Heat capacity at 300 K, Young's modulus and Debye temperature of crystals of two elements

Here are 15 crystals of two elements with their heat capacity at 300 K, Young's modulus and Debye temperature. The values come from PET-OMAD-S calculations run in UPET.

| crystal | structure | isobaric heat capacity at 300 K (J/(K·mol of atoms)) | Young's modulus (GPa) | elastic Debye temperature (K) |
|---|---|---|---|---|
| PbCl2 | Pnma | 25 | 25 | 142 |
| Mg3As2 | C2/m | 24 | 64 | 318 |
| In2S3 | R-3c | 23 | 66 | 266 |
| YHg | CsCl type | 25 | 71 | 189 |
| Si3Sn | Fmm2 | 21 | 77 | 336 |
| YBi | rock salt | 25 | 83 | 214 |
| SiGe7 | P-43m | 23 | 102 | 336 |
| AlP | zinc blende | 21 | 110 | 518 |
| RhSe2 | Pa-3 | 24 | 131 | 315 |
| Ge5C3 | P-43m | 19 | 214 | 527 |
| CaPt5 | P6/mmm | 24 | 221 | 296 |
| NbP | I4_1md | 22 | 238 | 499 |
| HfRu | CsCl type | 24 | 253 | 345 |
| SnO2 | Pa-3 | 19 | 260 | 546 |
| Mn3Fe | Cu3Au type | 23 | 325 | 571 |

Of all the crystals here, PbCl2 has the lowest Young's modulus, 25 GPa, and Mn3Fe the highest, 325 GPa. Crystals with a higher Debye temperature mostly have a higher Young's modulus as well, though not in every case. Compare Mg3As2 and YBi: Mg3As2 has a Debye temperature of 318 K and YBi one of 214 K, so Mg3As2 has the higher Debye temperature. Its Young's modulus is lower, though: 64 GPa for Mg3As2, 83 GPa for YBi.